### Density of states near the Fermi level and maximum atomic spin moment of crystals that contain nitrogen

Here are 6 crystals that contain nitrogen. The density of states near the Fermi level and maximum atomic spin moment in each row come from PBEsol+SOC calculations run in VASP 6.6.1. The crystal structures were relaxed beforehand with PBEsol, a different method from the one used here.

| crystal | structure | DOS within 0.2 eV of the Fermi level (states/eV per atom) | max. spin moment of an atom (μB) |
|---|---|---|---|
| Fe3N | P-6m2 | 1.22 | 2.079 |
| Fe3N2 | I4/mmm | 0.83 | 2.126 |
| Mn3N2 | I4/mmm | 0.71 | 2.717 |
| Co3InN | Pm-3m | 0.69 | 0.829 |
| Gd4BiSbN4 | P4/mmm | 0.57 | 6.625 |
| Gd2BiN | P4/nmm | 0.22 | 6.776 |

Crystals with a higher density of states near the Fermi level mostly have a smaller maximum atomic spin moment. Fe3N2 and Co3InN go against this. Fe3N2 has the higher density of states near the Fermi level, 0.83 states/eV per atom to 0.69 states/eV per atom, while its maximum atomic spin moment of 2.126 μB is larger than the 0.829 μB of Co3InN. The maximum atomic spin moment ranges from 0.829 μB for Co3InN up to 6.776 μB for Gd2BiN.